The table below lists the mean nearest-neighbour distance, band gap and electron affinity of 9 films that contain arsenic, all of which I calculated with PBEsol in VASP 6.6.1.

\begin{tabular}{lrrrrr}
\hline
crystal & crystal structure & film & mean nearest-neighbour distance (Å) & band gap (eV) & electron affinity (eV) \\
\hline
Al6Sb3As2P(010) & Cm & 18.7 Å & 2.48 & 0.402 & 4.429 \\
CdGeAsP(11-20) & R3m & 8.2 Å & 2.36 & 0.434 & 4.648 \\
Al6SbAsP4(010) & Cm & 17.9 Å & 2.39 & 0.508 & 4.577 \\
Al4Sb3As(010) & Cm & 8.6 Å & 2.56 & 0.723 & 4.275 \\
Ga3In2As4P(100) & I-4m2 & 8.2 Å & 2.47 & 0.932 & 3.992 \\
Al2AsP(11-20) & R3m & 11.8 Å & 2.37 & 0.992 & 4.511 \\
Ga3As2P(10-10) & – & 10 Å, P at the surface & 2.38 & 1.112 & 4.107 \\
MgCdAsCl(11-20) & P3m1 & 4.4 Å & 2.47 & 1.343 & 4.113 \\
Al3Ga2As3P2(010) & Cm & 4.0 Å & 2.33 & 1.822 & 3.806 \\
\hline
\end{tabular}

In general I found that a larger band gap goes together with a smaller electron affinity, but not in every case. An example that breaks the pattern is Al6SbAsP4(010) compared with Al6Sb3As2P(010). Its band gap (0.508 eV) is larger than that of Al6Sb3As2P(010) (0.402 eV), and still its electron affinity (4.577 eV) is larger than the 4.429 eV of Al6Sb3As2P(010). A further exception in my data is Al2AsP(11-20) compared with Al4Sb3As(010). Although the band gap of Al2AsP(11-20) is larger (0.992 eV, against 0.723 eV for Al4Sb3As(010)), its electron affinity is larger, at 4.511 eV compared with 4.275 eV.